## Films that contain sulfur: calculated minimum direct gap, electron affinity and ionisation energy

The minimum direct gap, electron affinity and ionisation energy shown below for 9 films that contain sulfur were calculated with LDA, with every run done in GPAW 26.7.0. The crystal structures used here had been relaxed beforehand with HSE06.

| crystal | crystal structure | film | minimum direct gap (eV) | electron affinity (eV) | ionisation energy (eV) |
|---|---|---|---|---|---|
| BeAg2SnS4(100) | I-4 | 14.1 Å | 1.3 | 4.22 | 5.518 |
| MgS(11-20) | wurtzite | 14.1 Å | 3.2 | 3.54 | 6.719 |
| AgSbS(100) | Pnma | 18.5 Å | 0.3 | 4.67 | 4.873 |
| Cu2SiS3(110) | Cmc2_1 | 16.3 Å | 1.6 | 4.01 | 5.460 |
| Sc2TeS2(010) | Immm | 10.1 Å | 1.4 | 4.57 | 5.801 |
| Ba2SrS3(010) | Immm | 9.3 Å | 2.0 | 2.48 | 4.527 |
| Bi2SO2(001) | Pnnm | 9.5 Å | 0.3 | 4.41 | 4.732 |
| ZnAlPS(11-20) | R3m | 13.4 Å | 2.0 | 4.19 | 5.966 |
| CdHgS2(100) | Pna2_1 | 3.6 Å | 1.4 | 4.32 | 5.763 |

Crystals with a larger electron affinity tend to have a smaller minimum direct gap, though not without exceptions. Sc2TeS2(010) goes against the trend when set beside BeAg2SnS4(100). Its electron affinity is larger, 4.57 eV against 4.22 eV, while its minimum direct gap is larger, 1.4 eV against 1.3 eV.